### A comparison of volume per atom, Young's modulus, elastic constant C33 and density among crystals of four elements

This section collects the volume per atom, Young's modulus, elastic constant C33 and density of 8 crystals of four elements. Every value was obtained from SevenNet-l3i5 calculations carried out in SevenNet.

| crystal | volume per atom (Å³) | Young's modulus (GPa) | C33 (GPa) | density (g/cm³) |
|---|---|---|---|---|
| CaSnBi2O6 (R-3) | 15.583 | 104.43 | 122 | 7.169 |
| CuAgIrRu (P4mm) | 14.799 | 174.51 | 228 | 13.036 |
| Y2ScInN4 (I4/mmm) | 13.683 | 230.92 | 246 | 5.971 |
| BaSrIr2O6 (P4/mmm) | 13.154 | 137.51 | 236 | 8.905 |
| Y2ScGaN4 (I4/mmm) | 13.055 | 243.25 | 245 | 5.542 |
| Sr2NbAlO6 (P4/mmm) | 12.501 | 242.62 | 232 | 5.195 |
| Mn2Ni4AuSi (R-3m) | 12.449 | 67.60 | 240 | 9.499 |
| Li2TaSbO6 (P4/m) | 11.543 | 231.91 | 425 | 5.935 |

The Young's modulus ranges from 67.60 GPa for Mn2Ni4AuSi to 243.25 GPa for Y2ScGaN4. Sorting the crystals by Young's modulus reveals a general tendency for the density to be lower where the Young's modulus is higher. A counterexample is provided by CuAgIrRu, whose Young's modulus of 174.51 GPa is higher than the 104.43 GPa of CaSnBi2O6, while its density of 13.036 g/cm³ is higher than that of CaSnBi2O6, which is 7.169 g/cm³. These calculations do not settle whether every crystal listed can be made, and some of them have so far existed only on paper.